**Calculated Young's modulus, volume per atom, bulk modulus and minimum optical phonon frequency of crystals that contain gold**

Below, the Young's modulus, volume per atom, bulk modulus and minimum optical phonon frequency are listed for 8 crystals that contain gold. These values were obtained from calculations with SevenNet-0 in SevenNet.

```
crystal             Young's modulus (GPa)  volume per atom (Å³)  bulk modulus (GPa)  min. optical phonon at Γ (cm⁻¹)
ScGaAu2Se4 (P-3m1)                     30                26.220                52.6                             10.2
AuPtSn8 (C222)                         25                25.627                53.7                             21.4
In8Ag3Au (Pm-3m)                       21                25.314                43.1                             30.3
AgAu2Sn3 (R-3c)                        17                23.855                68.6                             12.6
Ag2AuSn (P3m1)                         18                20.294                67.6                             34.4
In3Cu2Au2Sn (Pmm2)                     26                20.175                65.2                             14.8
In2CuAu3 (P4mm)                        24                18.688                96.2                             33.7
NaAuC2N2 (R-3)                         22                18.610                22.9                             24.3
```

Of all crystals listed, In2CuAu3 has the highest bulk modulus, at 96.2 GPa, and NaAuC2N2 the lowest, at 22.9 GPa. Within this table, the bulk modulus gives no clear indication of the Young's modulus. It should be kept in mind that these calculations do not establish whether every crystal listed can be made. Some are known only on paper.